Density of states near the Fermi level and lattice parameter c across a set of crystals of space group I4/mcm

The table lists density of states near the Fermi level and lattice parameter c for 8 crystals of space group I4/mcm, all calculated with SCAN in VASP 6.6.1.

| crystal | DOS within 0.2 eV of the Fermi level (states/eV per atom) | c (Å) |
|---|---|---|
| Li2Au | 0.3 | 5.3531 |
| AuPb2 | 0.4 | 5.6521 |
| Re2B | 0.4 | 4.5247 |
| WAs2 | 0.5 | 5.5899 |
| RuSn2 | 0.6 | 5.7345 |
| Mo2B | 0.6 | 4.7471 |
| WSb2 | 0.6 | 5.6630 |
| Zr2Ni | 0.9 | 5.2362 |

Zr2Ni shows the highest density of states near the Fermi level here (0.9 states/eV per atom), Li2Au the lowest (0.3 states/eV per atom). The density of states near the Fermi level does not follow the lattice parameter c in any clear way across these crystals.